**Calculated band gaps of crystals with the half-Heusler structure**

We calculated the band gaps of 9 crystals with the half-Heusler structure. The method was PBE, and the program was ABINIT. The structures used here come from an earlier relaxation with PBEsol. The mean atomic mass needs no calculation. The formula fixes it.

| crystal | band gap (eV) | mean atomic mass (u) |
|---|---|---|
| VNiSi | 0.0 | 45.91 |
| VRuSi | 0.0 | 60.03 |
| BaICl | 4.5 | 99.89 |
| BaIF | 4.8 | 94.41 |
| LuNiSb | 0.2 | 118.47 |
| YNiSb | 0.3 | 89.79 |
| BaIBr | 4.1 | 114.71 |
| LiMgSn | 0.0 | 49.98 |
| VPtSi | 0.0 | 91.37 |

In most cases, a crystal with a larger band gap also has a higher mean atomic mass. This is a tendency, not a law. LuNiSb and BaIF are a counterexample. With 4.8 eV against 0.2 eV, BaIF has the larger band gap. But its mean atomic mass is lower: 94.41 u, against 118.47 u for LuNiSb. Of the crystals here, 3 contain iodine. For them the mean band gap is 4.5 eV, against 0.1 eV for the others. The band gap decreases steadily along BaIF 4.8 eV, BaICl 4.5 eV, BaIBr 4.1 eV. Here one element goes down a group of the periodic table.